Calculated maximum atomic spin moment, density and band gap of 8 crystals of space group Pmm2 that contain oxygen. Method PBEsol, program VASP 6.6.1.

```
crystal    max. spin moment of an atom (μB)  density (g/cm³)  band gap (eV)
VPb2AsO6                               0.39             7.72            0.0
ZrTi2NbO8                              0.28             5.53            0.0
KVTeO                                  2.06             3.83            0.0
NbVWMoO10                              0.65             5.13            0.0
LiMn2InO4                              4.41             5.67            0.0
Hf2MoGeO8                              1.39             8.76            0.0
VMnPb2O6                               3.27             8.61            0.0
VCuSeO                                 1.66             6.03            0.0
```

Density is highest for Hf2MoGeO8 (8.76 g/cm³) and lowest for KVTeO (3.83 g/cm³). In this table, maximum atomic spin moment does not follow density in any clear way. Similar density, different maximum atomic spin moment: Hf2MoGeO8 has 8.76 g/cm³ and 1.39 μB, VMnPb2O6 has 8.61 g/cm³ and 3.27 μB.

Some of these crystals exist only on paper, and calculations of this kind cannot tell whether they can be made.